### Surface energy and mean nearest-neighbour distance in a set of films with (001) faces

All values in the table are calculated results: the surface energy and mean nearest-neighbour distance of 10 films with (001) faces, obtained with PET-MAD-S 1.6 in UPET.

```
crystal,crystal structure,film,surface energy (J/m²),mean nearest-neighbour distance (Å)
HfTi2N3(001),Immm,9.3 Å,3.0,2.087
Ta3V2C5(001),Immm,23.0 Å,3.7,2.135
Zr2N(001),rutile,6.6 Å,2.3,2.136
HfN(001),rock salt,13.6 Å,1.4,2.217
ZrN(001),rock salt,20.5 Å,1.4,2.262
HfTiSi4(001),C2/m,7.2 Å,1.9,2.487
Al4Cu(001),Immm,7.0 Å,1.1,2.687
Au(001),fcc,4.1 Å,1.1,2.875
SrTe2(001),Pa-3,15.9 Å,0.3,2.943
LaTe(001),rock salt,9.6 Å,0.4,3.144
```

When we compare the mean nearest-neighbour distance with the surface energy, we see that a larger mean nearest-neighbour distance usually comes with a lower surface energy. One case that goes against this is HfTiSi4(001) compared with HfN(001). With a mean nearest-neighbour distance of 2.487 Å against 2.217 Å, HfTiSi4(001) has the larger mean nearest-neighbour distance, but its surface energy of 1.9 J/m² is higher than the 1.4 J/m² of HfN(001).